## Results for films with (110) faces, density of states near the Fermi level and work function

For 13 films with (110) faces, the density of states near the Fermi level and work function were computed with r2SCAN in the unnamed plane-wave code. The table shows them. Before these calculations, the structures were relaxed with PBEsol, a different method.

| crystal | crystal structure | film | DOS within 0.2 eV of the Fermi level (states/eV per atom) | work function (eV) |
|---|---|---|---|---|
| Pd(110) | fcc | 11.0 Å | 2.027 | 4.740 |
| Ni(110) | fcc | 18.4 Å | 1.197 | 4.295 |
| TiNi4Mo(110) | C2/m | 5.0 Å | 1.152 | 4.396 |
| VNiPt(110) | Pmmm | 8.5 Å | 1.062 | 5.097 |
| FeNi(110) | P4/mmm | 3.5 Å | 0.896 | 4.600 |
| AlCoCu(110) | I4mm | 8.0 Å | 0.616 | 4.773 |
| MnFeNiPt(110) | P4mm | 9.5 Å | 0.592 | 4.645 |
| TiTaSi4(110) | F222 | 8.3 Å | 0.487 | 4.229 |
| Zn2NiCu(110) | Pmmm | 6.3 Å | 0.430 | 4.827 |
| AlNiCu(110) | I4mm | 6.2 Å | 0.401 | 4.809 |
| Zn2NiPt(110) | Pmmm | 8.6 Å | 0.379 | 4.921 |
| SrAg2(110) | Imma | 4.0 Å | 0.342 | 2.823 |
| AgAu5(110) | C2/m | 8.2 Å | 0.287 | 4.807 |

Of the crystals in the table, Pd(110) has the highest density of states near the Fermi level, 2.027 states/eV per atom, and AgAu5(110) the lowest density of states near the Fermi level, 0.287 states/eV per atom. Sorting by density of states near the Fermi level does not sort the work function in any recognizable way.